Crystals of space group C222: formation energy, mean nearest-neighbour distance and density

The following table contains calculated values of formation energy, mean nearest-neighbour distance and density for 9 crystals of space group C222. The calculations were carried out in VASP with r2SCAN.

<table>
<tr><th>crystal</th><th>formation energy (eV/atom)</th><th>mean nearest-neighbour distance (Å)</th><th>density (g/cm³)</th></tr>
<tr><td>AlGaIn4Bi4P2</td><td>-0.10</td><td>2.682</td><td>6.331</td></tr>
<tr><td>InBSb2</td><td>0.57</td><td>2.586</td><td>6.759</td></tr>
<tr><td>ZrTiNb2Si8</td><td>-0.52</td><td>2.557</td><td>5.109</td></tr>
<tr><td>HfV2Si6</td><td>-0.41</td><td>2.508</td><td>6.038</td></tr>
<tr><td>Ti2TaVSi8</td><td>-0.48</td><td>2.503</td><td>5.571</td></tr>
<tr><td>Si11Ge</td><td>0.43</td><td>2.495</td><td>3.409</td></tr>
<tr><td>Zr2HfSnO8</td><td>-3.30</td><td>2.061</td><td>5.960</td></tr>
<tr><td>Hf3SnO8</td><td>-3.37</td><td>2.049</td><td>7.834</td></tr>
<tr><td>Ti2TaNbO8</td><td>-3.10</td><td>1.993</td><td>5.526</td></tr>
</table>

The mean nearest-neighbour distance ranges from 1.993 Å for Ti2TaNbO8 to 2.682 Å for AlGaIn4Bi4P2. In general, the formation energy tends to be higher where the mean nearest-neighbour distance is larger. This is a tendency, not a strict rule. The trend does not hold everywhere. Compared with Si11Ge, ZrTiNb2Si8 has a larger mean nearest-neighbour distance (2.557 Å against 2.495 Å), but its formation energy is lower (-0.52 eV/atom against 0.43 eV/atom).